The table below lists the lattice parameter a, density, formation energy and lattice parameter b of 9 crystals of space group Pnnm that contain boron. All values were calculated with PBEsol using VASP.

| crystal | a (Å) | density (g/cm³) | formation energy (eV/atom) | b (Å) |
|---|---|---|---|---|
| MgGe2B2 | 5.915 | 4.2 | 0.299 | 7.237 |
| MgSi2B2 | 5.618 | 2.5 | 0.151 | 7.109 |
| CrB4 | 4.682 | 4.4 | -0.354 | 5.449 |
| MgB2C2 | 4.619 | 2.5 | -0.152 | 7.161 |
| CoB4 | 4.537 | 4.8 | -0.104 | 5.306 |
| Mg3B2O6 | 4.503 | 3.1 | -2.752 | 5.378 |
| FeB4 | 4.469 | 4.7 | -0.225 | 5.264 |
| MgBe2B2O6 | 4.348 | 3.2 | -2.457 | 5.111 |
| Pt2B | 4.232 | 17.2 | -0.251 | 5.592 |

Crystals with a higher formation energy tend to have a larger lattice parameter a as well. We should not read too much into this tendency. For Pt2B the formation energy is -0.251 eV/atom and for Mg3B2O6 it is -2.752 eV/atom, so Pt2B has the higher formation energy. Its lattice parameter a, however, is smaller, at 4.232 Å against 4.503 Å. The formation energy ranges from -2.752 eV/atom for Mg3B2O6 to 0.299 eV/atom for MgGe2B2.